Table 1 lists the volume per atom and density of 12 crystals that contain lithium, calculated at the PET-OMAD-S+D3(BJ) level with UPET 0.3.1. Unlike the other columns, the mean atomic mass is obtained from the formula rather than from the calculations. Calculations of this kind do not show whether all of these crystals can be made, and some of them exist only on paper.

| crystal | structure | mean atomic mass (u) | volume per atom (Å³) | density (g/cm³) |
|---|---|---|---|---|
| LiAg3O2 | Ibam | 60 | 13.030 | 7.7 |
| LiGaSeS | P2/m | 47 | 16.803 | 4.6 |
| LiBr | zinc blende | 43 | 23.155 | 3.1 |
| LiGaCl4 | C2/m | 36 | 19.759 | 3.1 |
| NaLiTaVO6 | R3 | 36 | 10.346 | 5.7 |
| Li2ScRhO4 | P-3m1 | 28 | 11.716 | 4.0 |
| Li4AlGa3O8 | P1 | 24 | 10.314 | 3.9 |
| Li4VInO6 | Cm | 24 | 11.084 | 3.6 |
| Li5Cl2F3 | R-3m | 16 | 10.807 | 2.5 |
| NaLi4F5 | I4/mmm | 15 | 8.832 | 2.7 |
| Li2CO3 | P6_3/mmc | 12 | 9.171 | 2.2 |
| Li8SiO6 | P6_3cm | 12 | 8.512 | 2.3 |

- Of all entries, LiBr has the largest volume per atom (23.155 Å³) and Li8SiO6 the smallest (8.512 Å³).
- There is a clear tendency for the volume per atom to be larger in crystals whose mean atomic mass is higher.
- For LiAg3O2 and LiBr, the trend does not hold: the mean atomic mass is 60 u for LiAg3O2 and 43 u for LiBr, whereas the volume per atom is 13.030 Å³ and 23.155 Å³, respectively, so the volume per atom of LiAg3O2 is smaller.
- In NaLiTaVO6 and Li4VInO6 we find one more exception: NaLiTaVO6 has the higher mean atomic mass (36 u vs. 24 u), while its volume per atom is smaller (10.346 Å³ vs. 11.084 Å³).
- The 7 crystals that contain oxygen have a mean volume per atom of 10.596 Å³, compared with 15.871 Å³ for the rest.